Films that contain oxygen: density of states near the Fermi level and net spin moment per atom

We calculated density of states near the Fermi level and net spin moment per atom for 6 films that contain oxygen. The method was LDA. The program was Quantum ESPRESSO. The results are listed below. The crystal structures were relaxed with PBE before these calculations.

| crystal | crystal structure | film | DOS within 0.2 eV of the Fermi level (states/eV per atom) | net moment per atom (μB) |
|---|---|---|---|---|
| MnO(001) | – | 11 Å, Mn at the surface | 0.5 | 2.37 |
| VO2(100) | – | 9 Å, O at the surface | 0.5 | 0.32 |
| Mn3Cu2O5(001) | – | 11 Å, Cu at the surface | 0.4 | 1.30 |
| V2SeO3(100) | – | 9 Å, Se at the surface | 0.5 | 0.33 |
| V2SO3(100) | – | 9 Å, S at the surface | 0.5 | 0.30 |
| TiRuO4(010) | Cmmm | 13.3 Å | 0.6 | 0.11 |

Crystals with a higher density of states near the Fermi level mostly have a smaller net spin moment per atom. MnO(001) and Mn3Cu2O5(001) run against this tendency. The density of states near the Fermi level of MnO(001) is higher, at 0.5 states/eV per atom against 0.4 states/eV per atom. Yet its net spin moment per atom is larger, at 2.37 μB against 1.30 μB.

The net spin moment per atom ranges from 0.11 μB for TiRuO4(010) to 2.37 μB for MnO(001). For the 3 crystals that contain vanadium, the net spin moment per atom averages 0.32 μB. For all others it averages 1.26 μB.